Young's modulus, density, refractive index and transverse speed of sound of crystals of space group Pm-3m

We collect here the Young's modulus, density, refractive index and transverse speed of sound of 9 crystals of space group Pm-3m. PBEsol calculations in Quantum ESPRESSO 7.5 provide every value.

| crystal | Young's modulus (GPa) | density (g/cm³) | long-wavelength refractive index | transverse speed of sound (km/s) |
|---|---|---|---|---|
| Mg3CdO4 | 223.45 | 4.9 | 2.01 | 4.273 |
| Sr3PbTe4 | 53.40 | 5.7 | 3.05 | 1.922 |
| K3AgBr4 | 23.98 | 3.6 | 1.86 | 1.589 |
| Ba3CdF8 | 57.77 | 5.3 | 1.59 | 2.005 |
| K3LiI4 | 17.87 | 3.3 | 1.78 | 1.442 |
| Na4HI3 | 24.10 | 3.2 | 1.86 | 1.718 |
| SrCa3Te4 | 60.62 | 4.6 | 2.60 | 2.305 |
| RbAg3Cl4 | 28.64 | 4.9 | 2.13 | 1.460 |
| K4HBr3 | 21.83 | 2.5 | 1.64 | 1.856 |

K4HBr3 has the lowest density of the set and Sr3PbTe4 the highest, with 2.5 g/cm³ and 5.7 g/cm³. On the whole, the Young's modulus grows with the density: where the density is higher, the Young's modulus is mostly higher too. Sr3PbTe4 and Mg3CdO4 run against this trend: Sr3PbTe4 has the higher density (5.7 g/cm³ against 4.9 g/cm³), yet its Young's modulus is lower, 53.40 GPa against 223.45 GPa. Of the crystals in the table, 3 contain potassium. Their mean density is 3.1 g/cm³, against 4.8 g/cm³ for the remainder.